**Maximum zone-centre phonon frequency without LO shift and mean nearest-neighbour distance of crystals of two elements**

Calculations with vdW-DF-C09 in SIESTA gave maximum zone-centre phonon frequency without LO shift and mean nearest-neighbour distance for 19 crystals of two elements, as tabulated below.

```
crystal,structure,"max. phonon at Γ, no LO shift (cm⁻¹)",mean nearest-neighbour distance (Å)
Al2Cu,I4/mcm,325.76,2.53
InSe,I4/mcm,227.44,2.84
Hf2Ni,antifluorite,190.20,2.65
Si3Sn,P3m1,461.60,2.44
TiN,rock salt,542.34,2.11
CdSb2,Pna2_1,196.62,2.79
SrB6,Pm-3m,1286.47,1.90
NaN3,R-3m,2133.62,1.53
AlN,P-6m2,841.58,1.83
TaIr3,Cu3Au type,182.02,2.75
HgS,P6_3mc,300.68,2.56
NiCu2,fluorite,300.96,2.34
CdSe,wurtzite,196.41,2.63
GaAs,zinc blende,267.69,2.47
AlSb,wurtzite,323.73,2.68
AgSn,CsCl type,106.07,3.04
SnSe2,CdI2 type,234.16,2.76
PdBi2,I4/mmm,107.69,2.98
Li2Te,antifluorite,319.34,2.82
```

The highest maximum zone-centre phonon frequency without LO shift in the table belongs to NaN3 at 2133.62 cm⁻¹, the lowest to AgSn at 106.07 cm⁻¹. The table shows a tendency for mean nearest-neighbour distance to be smaller where maximum zone-centre phonon frequency without LO shift is higher. Compare Li2Te and CdSe: Li2Te has the higher maximum zone-centre phonon frequency without LO shift (319.34 cm⁻¹, 196.41 cm⁻¹), yet its mean nearest-neighbour distance of 2.82 Å is larger than that of CdSe, 2.63 Å. InSe and TaIr3 also break the tendency. InSe has the higher maximum zone-centre phonon frequency without LO shift of the two, 227.44 cm⁻¹ against 182.02 cm⁻¹, but its mean nearest-neighbour distance of 2.84 Å is larger than the 2.75 Å of TaIr3. Averaged over the 3 crystals that contain nitrogen, maximum zone-centre phonon frequency without LO shift is 1172.51 cm⁻¹. Over the other crystals it is 314.18 cm⁻¹.